Calculated volume per atom and density for a set of crystals of two elements

We report volume per atom and density of 17 crystals of two elements, all computed with r2SCAN using the unnamed plane-wave code.

```
crystal,volume per atom (Å³),density (g/cm³)
SiC (Cm),10.5,3.159
Ni3Cu (Cu3Au type),10.7,9.306
Ir3Mo (P6_3/mmc),14.4,19.413
ScCr2 (P6_3/mmc),14.7,5.596
Al2W (P6_222),15.2,8.665
AuPd (CsCl type),16.3,15.469
InW (CsCl type),17.8,13.904
Ta5Nb (P2/m),18.0,15.303
AlGa2 (fluorite),19.3,4.766
ThFe2 (I4/mmm),19.5,9.758
TiO2 (P6_422),19.7,2.245
Al6Se7 (P2_1/m),21.5,4.241
SrSi2 (P4_332),23.3,3.416
ThGe2 (Cmcm),23.6,8.857
In4Ag (I4/mmm),23.9,7.890
ThGa (CsCl type),25.3,9.912
Th3In5 (Cmcm),27.8,9.492
```

No clear trend links the volume per atom to the density for these crystals. Density equals mean atomic mass divided by volume per atom. For u and Å³, the factor 1.6605 converts the result to g/cm³.